Each row is one of 7 point defects in crystals that contain magnesium, with its calculated gap between filled and empty levels and maximum atomic spin moment. The method was MS2, and the program was VASP 6.6.1. The structures were relaxed beforehand with PBE.

```
crystal,crystal structure,defect,gap between filled and empty levels (eV),max. spin moment of an atom (μB)
MgO2,Pa-3,12.5% Cl,1.7,0.567
MgCO3,R-3c,12.5% B,0.5,0.248
MgTe,Cmc2_1,"Bi-doped, +1.5% biaxial strain in the (10-10) plane, cell of 32 atoms",0.4,0.417
Li2MgPbP2O8,P-3,12.5% N,1.2,0.568
MgHf2ZnO6,R3,"Mg vacancy, cell of 39 atoms",0.3,0.359
Mg2CoO4,spinel,"Mg-on-Co antisite, cell of 28 atoms",0.0,3.146
MgCdTeS,P3m1,"Cu-doped, +1% biaxial strain in the (0001) plane, cell of 36 atoms",0.0,0.282
```

The gap between filled and empty levels does not follow the maximum atomic spin moment in any clear way.